For 12 crystals of space group Immm, the table gives the maximum zone-centre phonon frequency without LO shift, volume per atom and Young's modulus obtained from PET-OMat-S calculations in UPET.

| crystal | max. phonon at Γ, no LO shift (cm⁻¹) | volume per atom (Å³) | Young's modulus (GPa) |
|---|---|---|---|
| Cr3CN2 | 621.7 | 8.8 | 257.66 |
| Co2Ni5 | 277.4 | 10.8 | 247.26 |
| Sc3In2N5 | 582.2 | 12.1 | 282.87 |
| Ta2NbC3 | 608.8 | 11.3 | 438.59 |
| Mg3Te2Se | 219.6 | 24.7 | 81.84 |
| Ni2Cu3 | 257.2 | 11.3 | 181.92 |
| Mn2Pt | 283.4 | 14.4 | 165.18 |
| HfNb2CN2 | 668.0 | 11.5 | 304.12 |
| Hf4NbN5 | 528.5 | 11.5 | 321.92 |
| ZrHf4N5 | 512.4 | 11.7 | 341.76 |
| MnCoNi5Pt | 273.2 | 11.8 | 227.68 |
| CoIr2Si6 | 393.3 | 14.7 | 116.53 |

- In general, a higher Young's modulus goes with a higher maximum zone-centre phonon frequency without LO shift in this table.
- An exception is ZrHf4N5 against Cr3CN2: ZrHf4N5 has the higher Young's modulus of the two (341.76 GPa against 257.66 GPa), yet its maximum zone-centre phonon frequency without LO shift of 512.4 cm⁻¹ is lower than that of Cr3CN2 (621.7 cm⁻¹).
- Another exception is MnCoNi5Pt compared with CoIr2Si6. Although the Young's modulus of MnCoNi5Pt is higher (227.68 GPa versus 116.53 GPa), its maximum zone-centre phonon frequency without LO shift (273.2 cm⁻¹) is lower than that of CoIr2Si6 (393.3 cm⁻¹).
- The Young's modulus ranges from 81.84 GPa for Mg3Te2Se to 438.59 GPa for Ta2NbC3.